# Computed maximum gap near the Fermi level and change in volume per atom across point defects in crystals that contain indium

Calculations with r2SCAN in the unnamed code give the maximum gap near the Fermi level and change in volume per atom of 13 point defects in crystals that contain indium, collected in the table below.

| crystal | crystal structure | defect | max. gap near the Fermi level (eV) | change in volume (%) |
|---|---|---|---|---|
| In6SbAs2P3 | P31m | 16.7% Pb | 0.20 | 3.92 |
| InHgPSe | R3m | 7.69% Ga | 0.24 | −1.01 |
| InN | wurtzite | Nb-doped, cell of 36 atoms | 0.30 | 0.62 |
| GaInCu2O4 | Pmma | Pb-doped, cell of 32 atoms | 0.44 | 5.29 |
| In2O3 | R-3c | 25% Au | 0.53 | 1.08 |
| In4AsP3 | P-43m | Si-doped, cell of 32 atoms | 0.69 | 0.43 |
| Al2In3As5 | R3m | Mg-doped, cell of 40 atoms | 0.80 | −0.53 |
| InB2N3 | Cmc2_1 | Si-doped, cell of 48 atoms | 0.88 | 2.13 |
| Sc2InN3 | P-3m1 | Mg-doped, cell of 48 atoms | 1.26 | −0.68 |
| Ga3InN4 | P6_3mc | Al-doped, cell of 32 atoms | 1.65 | −0.54 |
| Al2Ga3InN6 | Cm | 16.7% Ge | 2.06 | 1.15 |
| MgIn2S4 | spinel | Na-doped, cell of 28 atoms | 2.25 | 1.78 |
| ScAl2InN4 | I-4 | Y-doped, cell of 32 atoms | 2.66 | 1.51 |

Looking at maximum gap near the Fermi level alone, Y-doped ScAl2InN4 leads with 2.66 eV, and In6SbAs2P3 with 16.7% Pb trails with 0.20 eV. In this table, maximum gap near the Fermi level and change in volume per atom show no clear relation to each other. Split the table in two. The 3 crystals that contain aluminium average 1.84 eV in maximum gap near the Fermi level, the remainder 0.84 eV.